The table lists the elastic constant C12, transverse speed of sound and lattice parameter c of 8 crystals with the wurtzite structure, calculated with PET-OMat-S in UPET 0.3.1.

```
crystal  C12 (GPa)  transverse speed of sound (km/s)  c (Å)
CdO          82.55                               1.9  5.810
MgS          45.24                               3.0  6.475
SiGe         43.28                               3.7  6.500
ZnSe         42.39                               2.3  6.648
CdS          44.07                               2.0  6.832
HgS          42.43                               1.5  6.918
CdSe         37.60                               1.7  7.158
CdTe         26.73                               1.5  7.667
```

Moving down the group gives no uniform change in transverse speed of sound: CdO 1.9 km/s, CdS 2.0 km/s, CdSe 1.7 km/s, CdTe 1.5 km/s. Crystals with a larger lattice parameter c tend to have a lower transverse speed of sound. The trend does not hold for SiGe relative to CdO. The lattice parameter c is larger for SiGe (6.500 Å) than for CdO (5.810 Å), while the transverse speed of sound is higher for SiGe (3.7 km/s) than for CdO (1.9 km/s). Crystals that contain cadmium, 4 in number, average 1.8 km/s in transverse speed of sound, while the remainder average 2.6 km/s.